The table below lists the mean nearest-neighbour distance, maximum zone-centre phonon frequency without LO shift and density of 11 crystals of four elements, all of which I calculated with PET-OMat-S in UPET. Not all of these crystals need be possible to make, and calculations of this kind cannot settle the question. Some exist only on paper.

| crystal | structure | mean nearest-neighbour distance (Å) | max. phonon at Γ, no LO shift (cm⁻¹) | density (g/cm³) |
|---|---|---|---|---|
| MgGeB2C | Pmn2_1 | 1.942 | 1144.9 | 3.404 |
| NbCoMo2O10 | P4mm | 1.770 | 930.0 | 4.092 |
| LuGaIn2O6 | P-6m2 | 2.087 | 657.2 | 7.178 |
| Sc2Al2InN5 | C2/m | 2.135 | 653.7 | 5.141 |
| AlIn2AsN2 | Pm | 2.148 | 602.0 | 5.663 |
| TiAlInP3 | P3m1 | 2.429 | 392.9 | 3.406 |
| IrRuSiGe | P4mm | 2.554 | 392.8 | 11.822 |
| Mn3Co2NiGe6 | Cmmm | 2.461 | 358.0 | 7.406 |
| TiTaAl3Ni3 | R3m | 2.507 | 325.7 | 7.332 |
| AlIn2SbAs2 | Cm | 2.594 | 324.3 | 4.956 |
| NaInPI | R3m | 2.860 | 261.8 | 4.299 |

I see a general tendency for the maximum zone-centre phonon frequency without LO shift to be lower in crystals whose mean nearest-neighbour distance is larger. Compare MgGeB2C and NbCoMo2O10. Although the mean nearest-neighbour distance of MgGeB2C (1.942 Å) is larger than that of NbCoMo2O10 (1.770 Å), the maximum zone-centre phonon frequency without LO shift of MgGeB2C (1144.9 cm⁻¹) is higher than that of NbCoMo2O10 (930.0 cm⁻¹). The highest maximum zone-centre phonon frequency without LO shift in the table belongs to MgGeB2C (1144.9 cm⁻¹), the lowest to NaInPI (261.8 cm⁻¹).